I run PBEsol calculations in the unnamed code for 10 point defects in crystals that contain lithium, and the table shows the resulting distance to the site's neighbours and change in volume per atom.

```
crystal	crystal structure	defect	mean distance to neighbours (Å)	change in volume (%)
Li2NbBiO6	R-3	25% Sn	2.0702	-0.635
LiMnAs	P4/nmm	Zn-doped, cell of 24 atoms	2.7742	-0.556
Li2S	antifluorite	Zn-doped, cell of 48 atoms	2.3858	0.156
LiMg7	P-6m2	11.1% Zr	3.1358	0.272
LiInO2	I4_1/amd	10% Mg	2.0997	0.844
Li2MnN2	P-3m1	12.5% C	1.9920	1.019
LiCl	Immm	Cd-doped, +1.5% biaxial strain in the (110) plane, cell of 54 atoms	2.7787	1.544
Li2FeCoO4	R-3m	Mg-doped, cell of 32 atoms	2.0376	2.432
LiHg3	P6_3/mmc	In-doped, +1.2% biaxial strain in the (0001) plane, cell of 24 atoms	3.1487	2.727
Na2LiCuSe2	P-6m2	12.5% Cl	2.3883	3.865
```

The distance to the site's neighbours is largest for In-doped LiHg3, at 3.1487 Å, and smallest for Li2MnN2 with 12.5% C, at 1.9920 Å. Sorting by distance to the site's neighbours does not bring the change in volume per atom into any clear order in this set. Compare LiMg7 with 11.1% Zr and In-doped LiHg3. Their distance to the site's neighbours is nearly equal, 3.1358 Å against 3.1487 Å, yet the change in volume per atom is 0.272 % for the one and 2.727 % for the other. The crystals that contain oxygen (3 of them) have a mean distance to the site's neighbours of 2.0692 Å, the others one of 2.6576 Å.